These 10 crystals of three elements are listed with their minimum direct gaps, which we calculated with HSE06@PBE in GPAW. The crystal structures were relaxed beforehand with PBEsol, a different method from the one used here. The mean atomic mass column comes from the formula alone, not from the calculations.

| crystal | structure | minimum direct gap (eV) | mean atomic mass (u) |
|---|---|---|---|
| CdSnO3 | R3c | 2.336 | 56 |
| HfSnN2 | Ima2 | 2.285 | 81 |
| Ba3TeO2 | I4/mmm | 2.113 | 95 |
| Zn4TeSe3 | P-43m | 2.051 | 78 |
| Ba2HN | R-3m | 2.341 | 72 |
| MgHf2O5 | Cmcm | 6.543 | 58 |
| SrCaSn | Pnma | 0.595 | 82 |
| BaSrCl4 | P4/mmm | 6.514 | 61 |
| Mg2ZnO3 | Immm | 5.274 | 27 |
| In3BiO6 | R3 | 3.394 | 65 |

Crystals with a higher mean atomic mass tend to have a smaller minimum direct gap, though not in every case. Compare MgHf2O5 and Mg2ZnO3. The mean atomic mass of MgHf2O5 is higher (58 u against 27 u), but its minimum direct gap is larger (6.543 eV against 5.274 eV). The same thing happens with BaSrCl4 and CdSnO3. BaSrCl4 has the higher mean atomic mass of the two, 61 u compared with 56 u, and still its minimum direct gap of 6.514 eV is larger than that of CdSnO3, which is 2.336 eV. For the 3 crystals that contain tin, the mean minimum direct gap comes to 1.739 eV. The others average 4.033 eV. MgHf2O5 has the largest minimum direct gap in the table, 6.543 eV, while SrCaSn has the smallest, 0.595 eV.